The table lists the change in volume per atom and density of states near the Fermi level of 16 point defects in crystals that contain nickel, calculated with r2SCAN in the unnamed code.

<table>
<tr><th>crystal</th><th>crystal structure</th><th>defect</th><th>change in volume (%)</th><th>DOS within 0.4 eV of the Fermi level (states/eV per atom)</th></tr>
<tr><td>NiPt3</td><td>Cu3Au type</td><td>Mn-doped, cell of 32 atoms</td><td>0.5</td><td>1.11</td></tr>
<tr><td>Co3NiSi8</td><td>Pmmm</td><td>Ge-doped, cell of 24 atoms</td><td>0.9</td><td>0.24</td></tr>
<tr><td>NiSi</td><td>P2_13</td><td>6.25% Sn</td><td>2.9</td><td>0.34</td></tr>
<tr><td>In2Ni3S2</td><td>R-3m</td><td>Ga-doped, cell of 28 atoms</td><td>−1.3</td><td>0.42</td></tr>
<tr><td>MgGa3Ni4</td><td>R-3m</td><td>Si-doped, cell of 32 atoms</td><td>−0.4</td><td>0.44</td></tr>
<tr><td>Al4CoNi3</td><td>P4/mmm</td><td>Fe-doped, cell of 64 atoms</td><td>0.0</td><td>0.39</td></tr>
<tr><td>Al4Ni3Rh</td><td>P4/mmm</td><td>Mn-doped, cell of 32 atoms</td><td>0.0</td><td>0.46</td></tr>
<tr><td>ZrNi3</td><td>P6_3/mmc</td><td>25% Hf</td><td>−0.5</td><td>0.33</td></tr>
<tr><td>Ni4PdPt2</td><td>R3m</td><td>6.25% Al</td><td>0.2</td><td>0.81</td></tr>
<tr><td>NiSb</td><td>NiAs type</td><td>Ge-doped, cell of 32 atoms</td><td>−1.3</td><td>0.47</td></tr>
<tr><td>Ni3Cu3Sn2</td><td>Pm</td><td>12.5% Cd</td><td>−0.2</td><td>0.50</td></tr>
<tr><td>Ni2Ge</td><td>P6_3/mmc</td><td>Pd-doped, cell of 36 atoms</td><td>1.5</td><td>0.56</td></tr>
<tr><td>La3Ni2O6</td><td>I4/mmm</td><td>F-doped, cell of 33 atoms</td><td>0.4</td><td>0.15</td></tr>
<tr><td>FeNi</td><td>P4/mmm</td><td>Pd-doped, cell of 32 atoms</td><td>1.5</td><td>0.62</td></tr>
<tr><td>NiPdSi2</td><td>Pmn2_1</td><td>Fe-doped, cell of 32 atoms</td><td>−1.7</td><td>0.27</td></tr>
<tr><td>Ni6Pt2Si7Ge</td><td>Pm</td><td>16.7% Al</td><td>7.1</td><td>0.31</td></tr>
</table>

The largest change in volume per atom belongs to Ni6Pt2Si7Ge with 16.7% Al (7.1 %), the smallest change in volume per atom to Fe-doped NiPdSi2 (−1.7 %). Knowing the change in volume per atom says little here about the density of states near the Fermi level.